Listed below are 11 crystals that contain silver together with their c-axis Drude plasma energy and mean nearest-neighbour distance. These quantities were computed with r2SCAN, and the calculations were run in the unnamed code.

| crystal | structure | c-axis Drude plasma energy (eV) | mean nearest-neighbour distance (Å) |
|---|---|---|---|
| TiAgIrRu | P3m1 | 3.30 | 2.69 |
| Ag2O | CdI2 type | 4.64 | 2.31 |
| InAg2Au | P-6m2 | 7.24 | 2.90 |
| InAg3 | I4/mmm | 8.80 | 2.95 |
| LiAg | WC type | 7.06 | 2.78 |
| AlAg5 | P-62m | 8.53 | 2.84 |
| SrAgO2 | P4/mmm | 0.69 | 2.25 |
| AgAuPd2Sn | P3m1 | 5.31 | 2.69 |
| AgAu2Sn | P4/mmm | 6.92 | 2.85 |
| Cu2AgPt | I-4m2 | 6.74 | 2.67 |
| Ag3Pd | I4/mmm | 7.74 | 2.85 |

Of all the entries, InAg3 shows the largest mean nearest-neighbour distance (2.95 Å), while SrAgO2 shows the smallest mean nearest-neighbour distance (2.25 Å). A higher c-axis Drude plasma energy is, for the most part, accompanied by a larger mean nearest-neighbour distance. A counterexample is provided by AlAg5 and InAg2Au. With a c-axis Drude plasma energy of 8.53 eV, AlAg5 exceeds the 7.24 eV of InAg2Au in this respect, yet its mean nearest-neighbour distance is smaller: 2.84 Å, as opposed to 2.90 Å for InAg2Au.